# Computed bulk modulus and volume per atom for crystals that contain iridium

The table lists the bulk modulus and volume per atom of 9 crystals that contain iridium, all calculated with PET-OMat-S in UPET 0.3.1.

```
crystal        structure  bulk modulus (GPa)  volume per atom (Å³)
CoIrW6              Pm-3                 280                 15.42
PdIrGe                Pm                 180                 15.41
CoRh2Ir             Pmm2                 221                 13.58
CoIr3C            P4/mmm                 277                 12.63
PdIrSiGe              Pm                 159                 15.51
YNiIr               Pma2                 151                 16.74
YIr2ReSi2           Cmmm                 202                 16.60
TiAgIr2           P4/mmm                 216                 15.20
Mg4CoNiIr10B4       P4/m                 221                 12.91
```

The table shows a tendency for the volume per atom to decrease as the bulk modulus increases. Compare CoIrW6 with CoRh2Ir: the bulk modulus of CoIrW6, 280 GPa, exceeds that of CoRh2Ir, 221 GPa, yet the volume per atom of CoIrW6, 15.42 Å³, is larger than the 13.58 Å³ of CoRh2Ir. A mean volume per atom of 13.63 Å³ characterizes the 4 crystals that contain cobalt, while the remaining crystals average 15.89 Å³. At the top of the range in volume per atom stands YNiIr with 16.74 Å³. At the bottom stands CoIr3C with 12.63 Å³.